PBEsol calculations in GPAW give the volume per atom, maximum atomic spin moment and density of the 8 crystals that contain sodium listed here.

| crystal | structure | volume per atom (Å³) | max. spin moment of an atom (μB) | density (g/cm³) |
|---|---|---|---|---|
| KNaMn2Fe2As4 | Cmm2 | 18.3 | 1.696 | 5.29 |
| NaLiMn4S8 | F-43m | 17.4 | 2.453 | 3.44 |
| RbNaNiF4 | I4mm | 15.0 | 1.704 | 3.85 |
| Na2MnF4 | I4/mmm | 14.5 | 4.358 | 2.90 |
| K2NaFeF6 | Fm-3m | 14.3 | 4.125 | 3.14 |
| NaZr2CoF11 | C2/m | 14.1 | 2.641 | 3.72 |
| KNaNiF4 | I4mm | 13.8 | 1.706 | 3.37 |
| Na3MnAsCO7 | P2_1/m | 12.6 | 4.347 | 3.28 |

A larger maximum atomic spin moment tends to go with a lower density. Compare NaZr2CoF11 with KNaNiF4: maximum atomic spin moment 2.641 μB against 1.706 μB, density 3.72 g/cm³ against 3.37 g/cm³. The maximum atomic spin moment of NaZr2CoF11 is larger, and still its density is higher.